### Table of mean nearest-neighbour distance, ionisation energy, surface energy and band gap for films that contain barium

The workflow computed mean nearest-neighbour distance, ionisation energy, surface energy and band gap for 10 films that contain barium. It used PBE as the method and SIESTA as the program. The results are collected in the following table.

```
crystal          crystal structure    film  mean nearest-neighbour distance (Å)  ionisation energy (eV)  surface energy (J/m²)  band gap (eV)
BaWO4(110)                I4_1/amd   5.7 Å                                 1.94                   6.596                  0.449          4.602
BaCl2(010)                    Pnma   9.4 Å                                 3.06                   6.443                  0.316          5.430
BaTa2O6(100)                  Pbam   9.1 Å                                 2.01                   5.576                  0.781          2.648
BaZn2As2(101)               I4/mmm  11.7 Å                                 2.71                   4.272                  0.643          0.561
BaTe(110)                rock salt   9.8 Å                                 3.40                   3.795                  0.540          2.206
BaAg2S2(11-20)               P-3m1   4.4 Å                                 2.62                   3.760                  0.451          1.495
BaCd2As2(10-11)              P-3m1   3.5 Å                                 2.83                   3.554                  0.488          1.017
BaSnO2(010)                 P2_1/c  10.9 Å                                 2.26                   3.121                  0.271          2.219
BaSrCuO3(010)                 Imm2   8.1 Å                                 2.15                   2.965                  0.874          0.507
Ba2CuO3(010)                  Immm   8.2 Å                                 2.17                   2.821                  0.749          0.488
```

In this table, a larger band gap tends to go with a higher ionisation energy. The tendency has exceptions. BaSnO2(010) and BaZn2As2(101) are an example of an exception. Although the band gap of BaSnO2(010) is larger, at 2.219 eV against 0.561 eV, its ionisation energy is lower, at 3.121 eV against 4.272 eV. The largest band gap in the table is that of BaCl2(010), 5.430 eV. The smallest is that of Ba2CuO3(010), 0.488 eV.